### Calculated minimum direct gaps of crystals of space group I4/mmm that contain oxygen

The table below lists the minimum direct gaps of 8 crystals of space group I4/mmm that contain oxygen, as calculated with HSE06 in VASP. The structures used here were relaxed beforehand with PBEsol, a separate method from the one used for the properties. The mean atomic mass is taken from the chemical formula and does not depend on the calculations.

```
crystal,mean atomic mass (u),minimum direct gap (eV)
La2TeO2,87.48,3.1
Ba2HfO4,73.88,5.2
Sr4As2O,73.76,1.9
Ba2ZrO4,61.41,4.8
Ba2TiO4,55.22,3.4
Sr2TiO4,41.01,3.6
Li2La2Ti3O10,35.02,3.7
Mg2CdO3,34.84,4.1
```

The mean atomic mass gives little indication of the minimum direct gap here, since the two do not follow each other in any clear way. Averaged over the 3 crystals that contain barium, the minimum direct gap is 4.5 eV. For the rest of the table the mean is 3.3 eV. With one element stepping down its group through Ba2TiO4 3.4 eV, Ba2ZrO4 4.8 eV, Ba2HfO4 5.2 eV, the minimum direct gap rises from each member to the next. With mean atomic mass values of 73.88 u and 73.76 u, Ba2HfO4 and Sr4As2O are close in this respect, but their minimum direct gap values of 5.2 eV and 1.9 eV set them clearly apart.